Using LDA in VASP, band gap and mean nearest-neighbour distance were calculated for 9 films with (001) faces that contain oxygen, and the table gives the results.

```
crystal        crystal structure                    film  band gap (eV)  mean nearest-neighbour distance (Å)
BaCO3(001)                  Pnma                  17.7 Å          3.673                               1.5641
Si5Se2O8(001)                  –  9 Å, Se at the surface          2.187                               1.6745
TiO2(001)               P4_2/mnm                   5.8 Å          2.674                               1.7863
AgTcO4(001)               I4_1/a                   8.3 Å          1.006                               1.8265
ScTaO4(001)                 P2/c                   5.1 Å          2.801                               1.8895
Ta2O5(001)                  C2/m                   6.9 Å          2.542                               1.9016
CdO(001)               rock salt                  11.6 Å          0.000                               2.3230
Mg2SeO(001)                    –  8 Å, Se at the surface          0.000                               2.3481
Mg2TeO(001)                    –  8 Å, Te at the surface          0.000                               2.3667
```

Of the crystals in the table, Mg2TeO(001) has the largest mean nearest-neighbour distance, 2.3667 Å, and BaCO3(001) the smallest mean nearest-neighbour distance, 1.5641 Å. The mean nearest-neighbour distance and the band gap tend to move in opposite directions: a crystal whose mean nearest-neighbour distance is larger usually has a smaller band gap.

ScTaO4(001) runs against this: its mean nearest-neighbour distance is larger than that of Si5Se2O8(001) (1.8895 Å against 1.6745 Å), yet its band gap, 2.801 eV, is larger than the 2.187 eV of Si5Se2O8(001). Ta2O5(001) and AgTcO4(001) also go against the tendency. The mean nearest-neighbour distance of Ta2O5(001) is larger, 1.9016 Å compared with 1.8265 Å, but the band gap of Ta2O5(001) is larger, 2.542 eV compared with 1.006 eV.